The table lists layer spacing, energy above the bulk and mean nearest-neighbour distance for 7 sheets that contain fluorine, all computed with PET-MAD-S 1.6+D3(BJ) in UPET.

```
crystal	form	layer spacing (Å)	energy above the bulk (J/m²)	mean nearest-neighbour distance (Å)
BaSnF4	2 layers	10.84	0.31	2.319
SrSbSe2F	2 layers	14.33	0.50	2.583
SnF4	3 layers	3.91	0.51	1.947
BiSbN2F2	2 layers	5.83	0.54	2.067
MoAsF	2 layers	6.10	0.57	2.292
KYI2F2	3 layers	10.80	0.65	2.626
CuAgF4	2 layers	2.93	0.69	1.858
```

The mean nearest-neighbour distance ranges from 1.858 Å for CuAgF4 to 2.626 Å for KYI2F2. The layer spacing and the mean nearest-neighbour distance tend to move together: larger layer spacing, larger mean nearest-neighbour distance. BaSnF4 and KYI2F2 go against this: BaSnF4 has the larger layer spacing (10.84 Å vs 10.80 Å), yet its mean nearest-neighbour distance is smaller (2.319 Å vs 2.626 Å).